### Crystals of space group I4/m that contain oxygen: volume per atom, band gap and lattice parameter c

The table lists volume per atom, band gap and lattice parameter c for 13 crystals of space group I4/m that contain oxygen, calculated with LDA in the unnamed code.

| crystal | volume per atom (Å³) | band gap (eV) | c (Å) |
|---|---|---|---|
| ZnAl2SiO6 | 9.7 | 1.8 | 6.466 |
| ZnIn2SiO6 | 10.0 | 0.9 | 7.066 |
| In2CdSiO6 | 11.0 | 0.3 | 7.290 |
| Ca2ZrTiO6 | 11.6 | 2.9 | 7.921 |
| TiMoPb2O6 | 12.0 | 0.0 | 7.843 |
| Sr2HfTiO6 | 12.3 | 2.8 | 7.985 |
| Sr2ZrTiO6 | 12.4 | 2.8 | 8.016 |
| Sr2CaRuO6 | 12.9 | 0.0 | 8.232 |
| Sr2HfSnO6 | 13.0 | 4.4 | 8.158 |
| Sr2ZrHfO6 | 13.2 | 3.9 | 8.237 |
| Sr2HfPbO6 | 13.6 | 2.5 | 8.333 |
| TaSn2BiO6 | 14.1 | 1.0 | 8.470 |
| TaPb2BiO6 | 14.4 | 1.2 | 8.527 |

- The volume per atom ranges from 9.7 Å³ for ZnAl2SiO6 to 14.4 Å³ for TaPb2BiO6.
- A larger lattice parameter c mostly goes with a larger volume per atom in this table.
- The tendency does not hold for Ca2ZrTiO6 compared with TiMoPb2O6. With lattice parameter c values of 7.921 Å and 7.843 Å, their volumes per atom are 11.6 Å³ and 12.0 Å³, so the volume per atom of Ca2ZrTiO6 is smaller.
- The mean volume per atom is 10.2 Å³ among the 3 crystals that contain silicon and 12.9 Å³ among the rest.

The band gaps here come from LDA, which usually gives smaller values than measurement. Calculations of this type leave open whether these crystals can all be made. Some of them have so far existed only on paper.